Table of maximum zone-centre phonon frequency without LO shift, Young's modulus and Debye temperature for crystals of space group Pm that contain oxygen

This table gives calculated maximum zone-centre phonon frequency without LO shift, Young's modulus and Debye temperature for 20 crystals of space group Pm that contain oxygen. The method is MACE-MPA-0, and the program is MACE.

| crystal | max. phonon at Γ, no LO shift (cm⁻¹) | Young's modulus (GPa) | elastic Debye temperature (K) |
|---|---|---|---|
| Al3InO6 | 904 | 97 | 427.9 |
| WGeO5 | 863 | 170 | 462.8 |
| TiSi2SnO8 | 863 | 332 | 798.9 |
| HfSi2SnO8 | 853 | 310 | 660.8 |
| SiGe2SnO8 | 821 | 318 | 717.8 |
| NaLiSc2Hf4O12 | 766 | 224 | 512.4 |
| NaLiHf4Bi2O12 | 752 | 193 | 419.1 |
| La2LuAlO6 | 682 | 97 | 330.4 |
| NaLiLa2Sn4O12 | 676 | 183 | 481.4 |
| Hf2TiTaO8 | 669 | 147 | 372.1 |
| Sc2Zn2AlGaO8 | 655 | 167 | 546.7 |
| Ba2Sc4ZrNbO12 | 648 | 156 | 472.9 |
| Sc2AlGaCd2O8 | 639 | 111 | 406.3 |
| MgZnGa2In2O8 | 605 | 150 | 456.3 |
| Mg3Cd5O8 | 535 | 74 | 308.5 |
| MgZn2CuO4 | 508 | 89 | 378.4 |
| MgZn2SnO4 | 504 | 53 | 273.6 |
| Ce2LuYO6 | 503 | 72 | 258.7 |
| MnZn2CdO4 | 488 | 81 | 324.8 |
| Zn2CdCuO4 | 484 | 71 | 298.5 |

Of all entries, TiSi2SnO8 shows the highest Debye temperature and Ce2LuYO6 the lowest Debye temperature. In general, the Young's modulus is higher where the Debye temperature is higher, though not in every case. Ba2Sc4ZrNbO12 and NaLiHf4Bi2O12 go against the tendency. With 472.9 K against 419.1 K, the Debye temperature of Ba2Sc4ZrNbO12 is higher, while its Young's modulus, 156 GPa, is lower than that of NaLiHf4Bi2O12, 193 GPa. Another exception: Al3InO6 has a higher Debye temperature than Hf2TiTaO8 (427.9 K against 372.1 K), yet its Young's modulus is lower, 97 GPa compared with 147 GPa. Among the 3 crystals that contain silicon, the mean Debye temperature is 725.8 K. The other crystals give a mean of 395.9 K.